Computed net spin moment per atom and volume per atom across crystals that contain bismuth

Calculations with VASP at the PBE level have now been completed for 18 crystals that contain bismuth, and the table gives their net spin moment per atom and volume per atom. The column of mean atomic masses follows from each formula and needs no calculation.

| crystal | structure | net moment per atom (μB) | mean atomic mass (u) | volume per atom (Å³) |
|---|---|---|---|---|
| AlCoBi2O6 | P4/mmm | 0.055 | 60.0 | 10.9 |
| AlNiBi2O6 | P4/mmm | 0.021 | 60.0 | 11.0 |
| AlFeBi2O6 | R-3 | 0.500 | 59.7 | 12.0 |
| AlRuBi2O6 | R3 | 0.100 | 64.2 | 12.0 |
| TaOsBi2O8 | I-4 | 0.076 | 76.4 | 13.9 |
| La2FeBiO6 | P-6m2 | 0.418 | 63.9 | 16.3 |
| ScFeBiO | P4/nmm | 0.676 | 81.4 | 17.8 |
| VAlBi | P3_112 | 0.238 | 95.6 | 18.8 |
| NbMn10Bi5 | I422 | 2.083 | 105.4 | 19.2 |
| Mn2NiAuBi2 | R3m | 1.498 | 130.6 | 21.4 |
| SrNi2Bi2 | P2_1/m | 0.000 | 124.6 | 23.1 |
| MnBi | NiAs type | 1.754 | 132.0 | 23.2 |
| La3Ni3Bi4 | I-43d | 0.000 | 142.9 | 24.8 |
| Mn2BiI | P-6m2 | 0.000 | 111.4 | 26.7 |
| SrCaFe2Bi4 | P4mm | 0.690 | 134.4 | 27.6 |
| NaCr4Bi12 | Immm | 0.000 | 161.1 | 29.4 |
| Rb4NiBi2 | C222_1 | 0.000 | 116.9 | 44.7 |
| Rb4MnBi2 | C222_1 | 0.000 | 116.4 | 48.4 |

For volume per atom, the range runs from 10.9 Å³ for AlCoBi2O6 up to 48.4 Å³ for Rb4MnBi2. Looking across the table, volume per atom and mean atomic mass tend to rise together, although the trend is not strict. The trend does not hold for Rb4MnBi2 and La3Ni3Bi4. Although Rb4MnBi2 has the larger volume per atom (48.4 Å³ against 24.8 Å³), its mean atomic mass is lower: 116.4 u against 142.9 u.

Calculations with PBE tend to give slightly larger volumes than measured, and hence slightly lower densities.